### Table of minimum optical phonon frequency and lattice parameter a for crystals of space group Pm-3n

Here is what I got for 8 crystals of space group Pm-3n. The table lists their minimum optical phonon frequency and lattice parameter a, all calculated with PET-OMAD-S in UPET 0.3.1.

```
crystal  min. optical phonon at Γ (cm⁻¹)  a (Å)
GaRe3                              62.35  4.862
MgTa3                              78.05  5.219
Zr3Hg                              80.05  5.516
Ta3Si                              85.67  5.069
V3Au                               85.77  4.805
V3Sn                               90.96  4.898
Cr3Sn                             105.13  4.729
V3Ge                              136.46  4.702
```

In general, the lattice parameter a goes down as the minimum optical phonon frequency goes up. Where the minimum optical phonon frequency is higher, the lattice parameter a tends to be smaller. One case that doesn't fit is Zr3Hg compared with GaRe3. The minimum optical phonon frequency of Zr3Hg is 80.05 cm⁻¹ and that of GaRe3 is 62.35 cm⁻¹, but the lattice parameter a of Zr3Hg (5.516 Å) is larger than the 4.862 Å of GaRe3. The mean minimum optical phonon frequency is 104.40 cm⁻¹ among the 3 crystals that contain vanadium, against 82.25 cm⁻¹ among those that don't. Of all the entries, V3Ge comes out with the highest minimum optical phonon frequency (136.46 cm⁻¹), while the lowest minimum optical phonon frequency belongs to GaRe3 (62.35 cm⁻¹).